Crystals of space group P4/mmm: density, transverse speed of sound, elastic constant C11 and elastic constant C13

Here we compare 10 crystals of space group P4/mmm. For each one the table gives the density, transverse speed of sound, elastic constant C11 and elastic constant C13. The values come from EAM calculations in LAMMPS.

| crystal | density (g/cm³) | transverse speed of sound (km/s) | C11 (GPa) | C13 (GPa) |
|---|---|---|---|---|
| Ag3Au | 12.77 | 1.6 | 173.56 | 97.15 |
| Fe2NiPt | 12.92 | 1.8 | 184.01 | 161.10 |
| FeCo6Pt7 | 16.36 | 2.0 | 342.47 | 209.03 |
| CuAgPt2 | 16.46 | 2.0 | 264.12 | 188.06 |
| FeNiPdPt | 13.25 | 2.1 | 237.32 | 158.32 |
| Co2NiPt | 13.17 | 2.1 | 235.08 | 178.57 |
| CuAg | 9.73 | 2.2 | 272.85 | 109.79 |
| FePd3 | 11.12 | 2.2 | 280.56 | 166.28 |
| Ni3Pd | 9.76 | 2.5 | 259.33 | 133.04 |
| CoNi6Pd | 9.35 | 2.7 | 226.75 | 144.38 |

The table shows a trend. The density is usually higher in crystals whose elastic constant C13 is higher. An exception is CoNi6Pd against Ag3Au: CoNi6Pd has the higher elastic constant C13 of the two (144.38 GPa against 97.15 GPa), yet its density of 9.35 g/cm³ is lower than that of Ag3Au (12.77 g/cm³).

Another exception comes from FePd3 and FeNiPdPt. The elastic constant C13 of FePd3 is 166.28 GPa, and that of FeNiPdPt is 158.32 GPa. So FePd3 has the higher elastic constant C13. Still, its density of 11.12 g/cm³ is lower than the 13.25 g/cm³ of FeNiPdPt. Group the crystals. Those that contain platinum (5 of them) average 14.43 g/cm³ in density. The remaining ones average 10.55 g/cm³. The density of CuAgPt2 is 16.46 g/cm³. This is the highest value here. The lowest value belongs to CoNi6Pd, at 9.35 g/cm³.